Calculated elastic constant C13, elastic constant C12 and maximum zone-centre phonon frequency without LO shift of crystals of four elements

For 8 crystals of four elements, we calculated the elastic constant C13, elastic constant C12 and maximum zone-centre phonon frequency without LO shift with SevenNet-l3i5, using SevenNet. The results are collected in the table below.

| crystal | C13 (GPa) | C12 (GPa) | max. phonon at Γ, no LO shift (cm⁻¹) |
|---|---|---|---|
| Al2Ga4As3P3 (P3m1) | 35 | 47 | 385 |
| Li2NbSbO6 (P4/m) | 47 | 113 | 812 |
| GaB2SbP2 (P3m1) | 47 | 47 | 646 |
| InCuC2O6 (R-3) | 60 | 109 | 1307 |
| ZrTiZn2O6 (R3) | 80 | 143 | 638 |
| CrInFeCu (P4mm) | 125 | 144 | 236 |
| Al2SnPbO6 (P-3m1) | 145 | 82 | 762 |
| Cr6CoRuN2 (P4/mmm) | 189 | 180 | 875 |

The elastic constant C12 and the elastic constant C13 broadly follow each other in this table: where one is higher, the other is mostly higher. Against the tendency, the elastic constant C13 of Li2NbSbO6 is lower than that of Al2SnPbO6 (47 GPa against 145 GPa), even though Li2NbSbO6 has the higher elastic constant C12 (113 GPa against 82 GPa).